Calculated elastic constant C13, elastic constant C12 and elastic constant C33 for crystals of four elements

Here are 9 crystals of four elements with their elastic constant C13, elastic constant C12 and elastic constant C33. These values come from PET-OMat-S calculations run in UPET 0.3.1.

```
crystal      structure  C13 (GPa)  C12 (GPa)  C33 (GPa)
TiV2RuO6            R3      163.9      396.1      275.0
TiVWC2             R3m      158.5      113.9      415.0
CsFeNiAs2        I-4m2       28.6       21.0       52.2
CaLiGaP2         I-4m2       22.0       10.0      109.5
BaMoB2O6           R-3       65.9       95.4       97.0
Co2NiPtAs2       P-62m      138.9      248.5      158.1
SrZrPd2Bi2         R3m       36.5       47.3       68.1
KGdIr2Se6       P4/mmm       64.2       56.8      140.9
Nb3Co2NiSi3       P3m1      124.7      104.3      259.9
```

There is a general tendency for the elastic constant C12 to be higher when the elastic constant C13 is higher, but it is a tendency, not a strict rule. TiVWC2 and Co2NiPtAs2 go against the trend. The elastic constant C13 is higher for TiVWC2 (158.5 GPa versus 138.9 GPa), but the elastic constant C12 of TiVWC2 (113.9 GPa) is lower than that of Co2NiPtAs2 (248.5 GPa). If you sort by elastic constant C13, TiV2RuO6 comes out on top with 163.9 GPa and CaLiGaP2 at the bottom with 22.0 GPa.